We begin with a table of 13 crystals of three elements and their entropy at 298 K and longitudinal speed of sound. The values come from calculations with PBEsol, carried out in VASP 6.6.1.

| crystal | entropy at 298 K (J/(K·mol of atoms)) | longitudinal speed of sound (km/s) |
|---|---|---|
| Zr2TiB6 (R-3m) | 11.00 | 10.082 |
| ZrTiN2 (P-6m2) | 15.59 | 8.475 |
| TiWN2 (P-6m2) | 14.45 | 7.768 |
| Fe2SeS3 (Pm) | 19.12 | 7.552 |
| ScGaN2 (P3m1) | 17.59 | 7.109 |
| Al3NiRu2 (P-3m1) | 23.71 | 6.987 |
| ZrMoSi (Pnma) | 25.27 | 6.794 |
| CaCu2Si2 (I4/mmm) | 28.40 | 6.207 |
| AlBiO3 (R3c) | 20.11 | 5.407 |
| La3PbS4 (Pm-3m) | 36.97 | 4.525 |
| MgCdSe2 (R-3m) | 39.37 | 4.518 |
| KMgSb (P4/nmm) | 39.36 | 3.696 |
| TlCuSe2 (I-42d) | 42.87 | 3.409 |

There is a tendency in the table for the entropy at 298 K to be lower where the longitudinal speed of sound is higher. An exception is ZrMoSi. Its longitudinal speed of sound (6.794 km/s) is higher than that of AlBiO3 (5.407 km/s), while its entropy at 298 K (25.27 J/(K·mol of atoms)) is higher than that of AlBiO3 (20.11 J/(K·mol of atoms)). The mean longitudinal speed of sound is 8.775 km/s for the 3 crystals that contain titanium, and 5.620 km/s for those that do not.